The following table gives the density and minimum direct gap of 18 crystals of space group P4/mmm. The values are results of PBEsol calculations carried out in Quantum ESPRESSO 7.5.

\begin{tabular}{lrr}
\hline
crystal & density (g/cm³) & minimum direct gap (eV) \\
\hline
La2ScGaO6 & 6.6 & 2.839 \\
NaN3 & 2.0 & 2.626 \\
MgZr2PbO6 & 6.1 & 2.065 \\
Rb2Zr2O5 & 4.9 & 1.941 \\
Cs3RbIBrCl2 & 3.5 & 4.137 \\
TiGe2SnO6 & 5.6 & 1.925 \\
TlPbI2Cl & 5.5 & 1.073 \\
KHf2BiO6 & 8.6 & 2.766 \\
BaZr2SnO6 & 6.2 & 3.099 \\
Mg2ZrHfO6 & 5.1 & 1.093 \\
Mg3ZnSe4 & 4.8 & 0.742 \\
Ca2NbAlO6 & 4.3 & 1.742 \\
CsRbClF & 3.4 & 4.505 \\
Y2ScAlO6 & 5.1 & 2.358 \\
KScHf2O6 & 6.9 & 2.148 \\
YAlN2 & 5.0 & 0.481 \\
Sr2ScTaO6 & 6.3 & 1.469 \\
Li2AgN & 3.6 & 0.787 \\
\hline
\end{tabular}

No crystal in the table exceeds KHf2BiO6 in density (8.6 g/cm³), and none falls below NaN3 (2.0 g/cm³). Between minimum direct gap and density the table reveals no consistent trend. The 3 crystals that contain hafnium have a mean density of 6.9 g/cm³, the remainder one of 4.9 g/cm³.